### Calculated density of states near the Fermi level and work function of films that contain nitrogen

We calculated the density of states near the Fermi level and work function of 7 films that contain nitrogen with r2SCAN, using the unnamed code. The values are collected below. Before these calculations, all structures had been relaxed with PBE.

```
crystal          crystal structure    film  DOS within 0.2 eV of the Fermi level (states/eV per atom)  work function (eV)
ZrHfN2(010)                   C2/m   7.9 Å                                                        0.5                4.02
ZrHf3N4(100)                  Imm2   7.9 Å                                                        0.5                4.09
Hf3Ti2N5(100)                 C2/m  18.2 Å                                                        0.4                4.15
VMoN2(10-10)              P6_3/mmc  12.1 Å                                                        0.5                4.64
Ti4Al2CN(11-20)              P-3m1   7.6 Å                                                        0.7                3.23
Nb2CN(100)                    Imm2   9.0 Å                                                        0.6                4.01
Ta3CN2(010)                   Amm2  13.8 Å                                                        0.3                4.50
```

- Crystals with a larger work function mostly have a lower density of states near the Fermi level.
- VMoN2(10-10) and Hf3Ti2N5(100) break the pattern. VMoN2(10-10) has the larger work function, 4.64 eV to 4.15 eV, but its density of states near the Fermi level is higher, 0.5 states/eV per atom to 0.4 states/eV per atom.
- VMoN2(10-10) has the largest work function, at 4.64 eV. Ti4Al2CN(11-20) has the smallest, at 3.23 eV.